Each row is one of 10 crystals of space group Pmm2, with its Young's modulus, formation energy and mean nearest-neighbour distance as calculated with PET-OMat-S in UPET 0.3.1.

| crystal | Young's modulus (GPa) | formation energy (eV/atom) | mean nearest-neighbour distance (Å) |
|---|---|---|---|
| In3Cu4Sn | 71.55 | 0.0243 | 2.6301 |
| MgCdPCl | 34.42 | -0.7935 | 2.4978 |
| Ti3Al3Ru2 | 141.15 | -0.4853 | 2.6200 |
| ZrHf5Ni3Pt3Ge6 | 175.02 | -0.8438 | 2.5938 |
| AlGaInP3 | 102.97 | -0.4094 | 2.4243 |
| Hg4TeSeS2 | 31.48 | -0.1348 | 2.6644 |
| Mn4Fe3CoPt4 | 218.77 | -0.1174 | 2.6095 |
| Cu3Ag3GeSn | 58.17 | 0.0801 | 2.7134 |
| Ta3V3Sb2 | 182.89 | -0.0815 | 2.6334 |
| Sr2InSbS6 | 37.64 | -0.9040 | 2.5727 |

- As a rough rule in this table, a larger mean nearest-neighbour distance goes along with a higher formation energy, with some exceptions.
- Take ZrHf5Ni3Pt3Ge6 and AlGaInP3, though. The mean nearest-neighbour distance of ZrHf5Ni3Pt3Ge6 is larger, 2.5938 Å to 2.4243 Å, but its formation energy, at -0.8438 eV/atom, is lower than the -0.4094 eV/atom of AlGaInP3.
- If we look down the formation energy column, Cu3Ag3GeSn has the highest formation energy, 0.0801 eV/atom, while Sr2InSbS6 has the lowest formation energy, -0.9040 eV/atom.
- Now In3Cu4Sn and Ti3Al3Ru2 are almost equal in mean nearest-neighbour distance, 2.6301 Å and 2.6200 Å, yet their formation energy differs clearly, 0.0243 eV/atom against -0.4853 eV/atom.